Using Quantum ESPRESSO with BLYP, we calculated the minimum direct gaps of 10 crystals that contain aluminium, and the results are collected in the table. Prior to these calculations, r2SCAN was used to relax the structures. Only the formula is needed for the mean atomic mass, so it is not a result of the calculations.

| crystal | structure | mean atomic mass (u) | minimum direct gap (eV) |
|---|---|---|---|
| AlN | rock salt | 20.49 | 6.005 |
| AlN | wurtzite | 20.49 | 4.570 |
| ScAlN2 | R3m | 24.99 | 3.233 |
| AlInP2 | R3m | 50.94 | 1.520 |
| AlInCu2O4 | P2/m | 41.61 | 1.293 |
| AlAgTe2 | I-42d | 97.51 | 1.176 |
| Al2Ga2SbP3 | Pm | 51.01 | 0.777 |
| AlGaIn4P6 | P3m1 | 61.82 | 0.622 |
| AlInAs2 | R3m | 72.91 | 0.463 |
| InAlSb2 | R3m | 96.33 | 0.223 |

AlN (rock salt) has the largest minimum direct gap in the table, at 6.005 eV, and InAlSb2 the smallest, at 0.223 eV. Crystals with a higher mean atomic mass mostly have a smaller minimum direct gap, though there are exceptions.

For AlAgTe2 (mean atomic mass 97.51 u, minimum direct gap 1.176 eV) and AlGaIn4P6 (mean atomic mass 61.82 u, minimum direct gap 0.622 eV), the tendency fails: the higher mean atomic mass belongs to AlAgTe2, yet its minimum direct gap is larger. Of the entries, 3 contain nitrogen. Their mean minimum direct gap is 4.603 eV, against 0.868 eV for the remainder.

Some of these crystals exist only on paper. Calculations of this kind cannot show whether all of them can be made.